The table lists the formation energy, maximum zone-centre phonon frequency without LO shift and minimum optical phonon frequency of 8 crystals of space group Immm that contain sulfur. All values were calculated with MACE-MPA-0 in MACE.

```json
[
  {"crystal": "SrS2", "formation energy (eV/atom)": -1.38, "max. phonon at Γ, no LO shift (cm⁻¹)": 440, "min. optical phonon at Γ (cm⁻¹)": 107.0},
  {"crystal": "TaNbS5", "formation energy (eV/atom)": -0.60, "max. phonon at Γ, no LO shift (cm⁻¹)": 413, "min. optical phonon at Γ (cm⁻¹)": -138.8},
  {"crystal": "ZrSiGe2S8", "formation energy (eV/atom)": -0.38, "max. phonon at Γ, no LO shift (cm⁻¹)": 370, "min. optical phonon at Γ (cm⁻¹)": -217.7},
  {"crystal": "ZrTiGe2S8", "formation energy (eV/atom)": -0.63, "max. phonon at Γ, no LO shift (cm⁻¹)": 360, "min. optical phonon at Γ (cm⁻¹)": -39.5},
  {"crystal": "ZrHfGe2S8", "formation energy (eV/atom)": -0.70, "max. phonon at Γ, no LO shift (cm⁻¹)": 352, "min. optical phonon at Γ (cm⁻¹)": 31.5},
  {"crystal": "ZrNbGe2S8", "formation energy (eV/atom)": -0.57, "max. phonon at Γ, no LO shift (cm⁻¹)": 341, "min. optical phonon at Γ (cm⁻¹)": -89.5},
  {"crystal": "Sc2TeS2", "formation energy (eV/atom)": -1.68, "max. phonon at Γ, no LO shift (cm⁻¹)": 275, "min. optical phonon at Γ (cm⁻¹)": 48.3},
  {"crystal": "HgPb2S3", "formation energy (eV/atom)": -0.33, "max. phonon at Γ, no LO shift (cm⁻¹)": 215, "min. optical phonon at Γ (cm⁻¹)": -72.4}
]
```

The highest minimum optical phonon frequency in the table belonged to SrS2 (107.0 cm⁻¹), the lowest to ZrSiGe2S8 (-217.7 cm⁻¹). A higher formation energy tended to go with a lower minimum optical phonon frequency in this table. Not every pair followed it. HgPb2S3 had a higher formation energy than TaNbS5 (-0.33 eV/atom against -0.60 eV/atom), but a minimum optical phonon frequency of -72.4 cm⁻¹, which was higher than the -138.8 cm⁻¹ of TaNbS5. A negative frequency in the phonon table stood for an imaginary one, which meant that the structure was not stable in this form.